Calculated Fermi velocity and formation energy of crystals that contain vanadium

Calculations were carried out with the unnamed code at the PBE level for 10 crystals that contain vanadium. The Fermi velocity and formation energy obtained are listed below. Unlike the other quantities, the mean atomic mass follows from the composition alone and was not obtained from the calculations.

```
crystal	mean Fermi velocity (×10⁵ m/s)	mean atomic mass (u)	formation energy (eV/atom)
HfVN2 (P-6m2)	3.158	64.36	-1.18
ZrVN2 (Pmm2)	2.342	42.55	-1.08
VAl3 (I4/mmm)	2.127	32.97	-0.29
V2MnFe (P4/mmm)	2.529	53.17	-0.22
VNiAu (Imm2)	3.033	102.20	-0.09
VZnNi (Imm2)	2.160	58.34	-0.06
VNi2Sb (Heusler)	2.027	72.52	-0.04
VAl2Ge (P4/mmm)	4.047	44.38	-0.01
V2SiC (P4/mmm)	3.567	35.49	0.20
ScTa2V (Pmm2)	3.001	114.45	0.25
```

The highest formation energy in the table is found for ScTa2V (0.25 eV/atom), and the lowest for HfVN2 (-1.18 eV/atom). The formation energy and the Fermi velocity appear to be unrelated within this set.